# Calculated density and mean nearest-neighbour distance of crystals that contain silicon

Below are density and mean nearest-neighbour distance of 17 crystals that contain silicon, calculated with PET-OMAD-S using UPET. The column of mean atomic mass is taken from the formulas alone.

```
crystal        structure  density (g/cm³)  mean atomic mass (u)  mean nearest-neighbour distance (Å)
Zr2SiGeTe8          Pmmm             5.94                108.66                               2.7736
ZrHfTi2Si4Ge4       C222             6.74                 64.03                               2.6292
Ta2WMoSi8           Cmm2             8.65                 72.20                               2.6229
TiTaSiGe              Cm             8.78                 82.38                               2.6004
ZrTaMo2Si8          C222             6.71                 57.40                               2.5470
RuOs3Si4           Im-3m            12.95                 98.01                               2.5366
Pt8SiGe3          P4/mmm            15.51                150.55                               2.4860
Ti3WSi4               Pm             6.41                 54.97                               2.4640
Si2Ge5Sn             R3m             4.79                 67.25                               2.4498
Si8GeSn3              C2             3.86                 54.45                               2.4366
Si5GeSn2             R3m             3.97                 56.31                               2.4292
SiGe10Sn4C            Pm             5.47                 77.58                               2.4029
SiGe                  Pm             3.94                 50.36                               2.3788
Ti6AlSiC4          P-6m2             4.47                 32.53                               2.2021
TiSi3C4             P3m1             3.40                 22.52                               1.9040
Sc2SiGeO7             Cm             3.83                 27.51                               1.7524
Si2GeO6             C2/c             3.79                 24.98                               1.6494
```

At the top of the range in density stands Pt8SiGe3 with 15.51 g/cm³. At the bottom stands TiSi3C4 with 3.40 g/cm³. Crystals with a higher mean atomic mass mostly have a higher density as well.

Compare Zr2SiGeTe8 with Ta2WMoSi8. Zr2SiGeTe8 has the higher mean atomic mass, 108.66 u against 72.20 u, and still its density of 5.94 g/cm³ is lower than the 8.65 g/cm³ of Ta2WMoSi8. More space per atom accounts for the difference. With 30.39 Å³ per atom against 13.85 Å³ for Ta2WMoSi8, Zr2SiGeTe8 ends up less dense, although its atoms are heavier.